All of the numbers in the following table come from calculations with PBE+D3(BJ), run in the unnamed plane-wave code. They give the maximum atomic spin moment, gap between filled and empty levels, distance to the site's neighbours and change in volume per atom of 9 point defects in crystals that contain oxygen.

```
crystal,crystal structure,defect,max. spin moment of an atom (μB),gap between filled and empty levels (eV),mean distance to neighbours (Å),change in volume (%)
Bi2SeO5,Aem2,"Zn-doped, cell of 32 atoms",0.1,0.192,1.93,-1.7
MgSnO2,Cm,"N-doped, cell of 32 atoms",0.2,0.000,2.18,-1.0
ZnSn3O4,I4mm,"Ga-doped, cell of 32 atoms",0.1,0.194,2.06,-0.8
V2O5,Pmmn,12.5% Sn,0.8,0.410,2.05,-0.6
MgZnH4O4,C2/m,"Cu-doped, cell of 40 atoms",0.6,0.847,2.13,-0.4
Te6Br2O11,Cmcm,"S-doped, cell of 38 atoms",0.6,0.419,3.53,-0.3
CrO3,Ama2,"Nb-doped, cell of 32 atoms",0.5,0.682,1.87,0.8
AsPO4,Pnma,"Si-doped, cell of 48 atoms",0.5,0.255,1.64,0.9
CdSn2O3,C2/m,"N-doped, cell of 36 atoms",0.1,0.114,2.17,1.3
```

If we sort the table by gap between filled and empty levels, Cu-doped MgZnH4O4 comes out on top with 0.847 eV, and N-doped MgSnO2 sits at the bottom with 0.000 eV. As a rule of thumb for this table, a larger maximum atomic spin moment mostly comes with a larger gap between filled and empty levels, even if not every pair of crystals follows it. An exception can be found in N-doped MgSnO2 and Zn-doped Bi2SeO5. With 0.2 μB, N-doped MgSnO2 has a larger maximum atomic spin moment than Zn-doped Bi2SeO5 with 0.1 μB, yet its gap between filled and empty levels (0.000 eV) is smaller than the gap between filled and empty levels of Zn-doped Bi2SeO5 (0.192 eV). Among the crystals listed, 3 contain tin. Their gap between filled and empty levels averages 0.103 eV, compared with 0.468 eV for the others.